Below are 12 crystals that contain tin. Their minimum direct gap and volume per atom come from PBEsol calculations carried out in Quantum ESPRESSO.

| crystal | minimum direct gap (eV) | volume per atom (Å³) |
|---|---|---|
| Sn3N4 (P6_3/m) | 0.17 | 16.57 |
| Si7Sn (I-42m) | 0.50 | 21.51 |
| KLiSnN2 (P-4m2) | 0.74 | 16.94 |
| TiSnS4 (I-4) | 1.21 | 25.29 |
| Ga8GeSnO16 (P-1) | 2.19 | 11.27 |
| TiCd2SnO6 (R3) | 2.33 | 12.36 |
| MgSnO3 (R32) | 2.34 | 11.34 |
| HfSnO4 (P2_1/c) | 2.56 | 12.36 |
| SiGeSn2O8 (C2) | 2.67 | 15.66 |
| CaHfSnPbO6 (F-43m) | 3.32 | 13.45 |
| TiSnO4 (F-43m) | 3.92 | 26.53 |
| BaSnF6 (R-3m) | 4.91 | 15.07 |

Among these crystals, Ga8GeSnO16 has the smallest volume per atom, 11.27 Å³, while that of TiSnO4 is largest, 26.53 Å³. The volume per atom and the minimum direct gap vary here without a clear connection. The 3 crystals that contain titanium have a mean volume per atom of 21.39 Å³, the others one of 14.91 Å³.